This table covers formation energy and band gap for 8 crystals of space group P2_1/m that contain silver. The numbers come from calculations. They were run in VASP with r2SCAN.

| crystal | formation energy (eV/atom) | band gap (eV) |
|---|---|---|
| Ag2CO3 | -0.87 | 0.799 |
| Ag3SnP7 | -0.09 | 0.720 |
| Ag3SiP7 | -0.06 | 0.602 |
| Ag3PbP7 | -0.06 | 0.808 |
| AlAg | -0.03 | 0.000 |
| NiCuAgSn | 0.04 | 0.000 |
| CuAg2Sn | 0.06 | 0.000 |
| CuAg | 0.10 | 0.000 |

3 of the crystals contain copper. Their mean band gap is 0.000 eV. For the others it is 0.586 eV. A higher formation energy mostly goes with a smaller band gap. The link is not strict. An exception is Ag3PbP7 compared with Ag3SnP7. Its formation energy is higher: -0.06 eV/atom versus -0.09 eV/atom. Its band gap is larger: 0.808 eV versus 0.720 eV.